**Calculated work function and mean nearest-neighbour distance of films with (111) faces**

For 10 films with (111) faces, the table reports the work function and mean nearest-neighbour distance as calculated with LDA in GPAW.

```
crystal         crystal structure                     film  work function (eV)  mean nearest-neighbour distance (Å)
MnPt3(111)             Cu3Au type                    6.7 Å               5.670                                 2.68
CoSi2(111)               fluorite                    9.2 Å               5.342                                 2.28
IrSi2(111)                      –  10 Å, Si at the surface               5.230                                 2.42
Ir3Si4Ge2(111)                  –  10 Å, Ge at the surface               4.843                                 2.42
Al3Co(111)             Cu3Au type                    8.6 Å               4.452                                 2.53
Al(111)                       fcc                    4.7 Å               4.303                                 2.82
Li3Sb(111)             Cu3Au type                   11.8 Å               4.104                                 2.85
Mg3Cd(111)                      –   8 Å, Cd at the surface               4.048                                 3.05
Mg9CdHg2(111)                   –   8 Å, Hg at the surface               4.035                                 3.02
Mg9CdBi2(111)                   –   8 Å, Bi at the surface               4.026                                 3.05
```

As a rule, the mean nearest-neighbour distance is smaller where the work function is larger, with some exceptions. Compared with Ir3Si4Ge2(111), MnPt3(111) has a larger work function (5.670 eV against 4.843 eV) and still a mean nearest-neighbour distance that is larger (2.68 Å against 2.42 Å).